The values in this table were calculated, not taken from elsewhere: mean nearest-neighbour distance and density for 9 crystals of space group Cmce, from PBE+D3(BJ) runs in VASP 6.6.1. Unlike the other columns, the mean atomic mass came from the formula alone.

| crystal | mean atomic mass (u) | mean nearest-neighbour distance (Å) | density (g/cm³) |
|---|---|---|---|
| Mn2FeO6 | 29.1 | 1.90 | 4.44 |
| Mn2CrO6 | 28.7 | 1.91 | 4.34 |
| SnO | 67.4 | 2.17 | 6.40 |
| P | 31.0 | 2.22 | 2.92 |
| Cl | 35.5 | 2.27 | 2.03 |
| BaS2 | 67.2 | 2.47 | 3.77 |
| As | 74.9 | 2.49 | 5.73 |
| Sb | 121.8 | 2.88 | 6.84 |
| ZrTe2 | 115.5 | 2.89 | 6.51 |

Sb had the highest density in the table (6.84 g/cm³), and Cl had the lowest density (2.03 g/cm³). Crystals with a higher density mostly had a higher mean atomic mass as well. One exception was Mn2CrO6: its density was higher than that of Cl (4.34 g/cm³ against 2.03 g/cm³), yet its mean atomic mass was lower (28.7 u against 35.5 u). Density is the mean atomic mass over the volume per atom. For Cl the volume per atom was 28.94 Å³, against 10.97 Å³ for Mn2CrO6, which was enough to make Cl the less dense crystal even with its heavier atoms.